Below are PBEsol values of maximum gap near the Fermi level and maximum atomic spin moment for 15 point defects in crystals that contain fluorine, obtained with VASP. The underlying crystal structures were obtained by relaxation with PBE.

```
crystal     crystal structure                                                                    defect  max. gap near the Fermi level (eV)  max. spin moment of an atom (μB)
CaAlF5                   C2/c                                                Pb-doped, cell of 28 atoms                                 4.5                               0.3
CsBe2BO3F2                R32                                                Ge-doped, cell of 36 atoms                                 3.3                               0.3
CaF2                   I4/mmm         Sc-doped, +1% biaxial strain in the (001) plane, cell of 24 atoms                                 6.6                               0.7
BaF2                 fluorite                                              Ba vacancy, cell of 23 atoms                                 6.9                               0.1
AlF3                     Cmcm                                Al vacancy (site 2 of 2), cell of 23 atoms                                 6.6                               0.5
BaPdF4                 I4/mcm                                              Ba vacancy, cell of 23 atoms                                 1.4                               0.4
NaSb3F10                 P6_3                                                Pb-doped, cell of 28 atoms                                 3.7                               0.3
CsHgF3                 P4/mmm   H interstitial, +2% biaxial strain in the (001) plane, cell of 31 atoms                                 0.4                               0.3
KAgGeF6                 F-43m                                                Sb-doped, cell of 36 atoms                                 1.6                               0.2
RbBiF6                    R-3  F interstitial, +2% biaxial strain in the (0001) plane, cell of 25 atoms                                 5.1                               0.5
Mg3ZnF8                  Pmmm                                                Ag-doped, cell of 36 atoms                                 3.5                               0.6
KMgF3        cubic perovskite                                                Bi-doped, cell of 35 atoms                                 4.7                               0.5
KAuF4                  I4/mcm                                                Se-doped, cell of 24 atoms                                 0.5                               0.5
CaZnF4                 I4_1/a                                               F vacancy, cell of 23 atoms                                 3.4                               0.3
BeF2                   P3_121                                              Be vacancy, cell of 26 atoms                                 6.9                               0.4
```

A mean maximum gap near the Fermi level of 2.3 eV holds for the 3 crystals that contain potassium, compared with 4.4 eV for the others. No clear trend links the maximum atomic spin moment to the maximum gap near the Fermi level for these crystals.